Collected here are 12 silicon vacancies together with their defect formation energy and outward shift of the neighbours, as calculated in UPET 0.3.1 with PET-OMat-S.

```
crystal,crystal structure,defect,defect formation energy (eV),mean outward shift of neighbours (Å)
Si7Ge2C5,Cm,"Si vacancy (site 7 of 7), cell of 27 atoms",0.59,0.376
HfTi2Si3C6,P31m,"Si vacancy, cell of 35 atoms",6.76,0.344
Si7SnC8,Pm,"Si vacancy (site 7 of 7), cell of 31 atoms",6.94,0.190
Pd2Si,Pnma,"Si vacancy, cell of 23 atoms",-0.13,0.017
W2MoSi6,Fmmm,"Si vacancy (next to 1 Mo, 5 Si and 4 W), cell of 26 atoms",2.29,0.008
Ti2SiGe,P2/m,"Si vacancy, +1.5% biaxial strain in the (001) plane, cell of 23 atoms",2.00,-0.011
ZrTa2Si6,C222,"Si vacancy (10-fold site), cell of 35 atoms",1.92,-0.012
Co2PtSi6,Immm,"Si vacancy (9-fold site), cell of 35 atoms",1.30,-0.021
Ru5Si3,Pbam,"Si vacancy (13-fold site), cell of 31 atoms",3.49,-0.024
Si15Ge,Amm2,"Si vacancy (site 6 of 8), cell of 31 atoms",3.57,-0.101
Si5Ge3,Cmm2,"Si vacancy (site 3 of 3), cell of 31 atoms",3.03,-0.315
Si2Ge3Sn,P3m1,"Si vacancy (site 2 of 4), cell of 47 atoms",2.56,-0.574
```

In this table, the defect formation energy and the outward shift of the neighbours show no clear relation to each other. We treat the defects as neutral, and their energies are taken relative to the pure elements with which atoms are exchanged.